# Results for crystals of space group Cm: longitudinal speed of sound, Young's modulus, bulk modulus and density

The table below lists the longitudinal speed of sound, Young's modulus, bulk modulus and density of 9 crystals of space group Cm, as calculated with PET-MAD-S 1.6 in UPET.

```
crystal         longitudinal speed of sound (km/s)  Young's modulus (GPa)  bulk modulus (GPa)  density (g/cm³)
Sr2Pb2Bi2AsCl3                                2.64                   27.6                  29              6.2
In6PN5                                        5.31                  123.7                 119              6.4
HfSnC2                                        5.15                  150.7                 147              8.4
Sc5GaN6                                       7.69                  171.3                 151              4.0
Al2B4P5N                                     10.30                  273.3                 154              2.9
Y3Sc3AlN7                                     8.00                  286.7                 161              5.0
Ta2Nb4AsP5                                    6.01                  245.9                 167              8.3
Ta5NbN3                                       5.18                  286.9                 239             14.3
Ga2B3N5                                      10.44                  495.1                 289              5.1
```

The highest density in the table belongs to Ta5NbN3 (14.3 g/cm³). The lowest belongs to Al2B4P5N (2.9 g/cm³). As a rule, though not without exceptions, the crystals with the higher longitudinal speed of sound are those with the lower density. This does not hold for Ta2Nb4AsP5 and Sr2Pb2Bi2AsCl3. The longitudinal speed of sound is 6.01 km/s for Ta2Nb4AsP5 and 2.64 km/s for Sr2Pb2Bi2AsCl3, whereas the density is 8.3 g/cm³ for Ta2Nb4AsP5 and 6.2 g/cm³ for Sr2Pb2Bi2AsCl3, so that the density of Ta2Nb4AsP5 is higher. Despite closely similar values of longitudinal speed of sound (5.15 km/s for HfSnC2, 5.18 km/s for Ta5NbN3), the density is 8.4 g/cm³ for HfSnC2 and 14.3 g/cm³ for Ta5NbN3.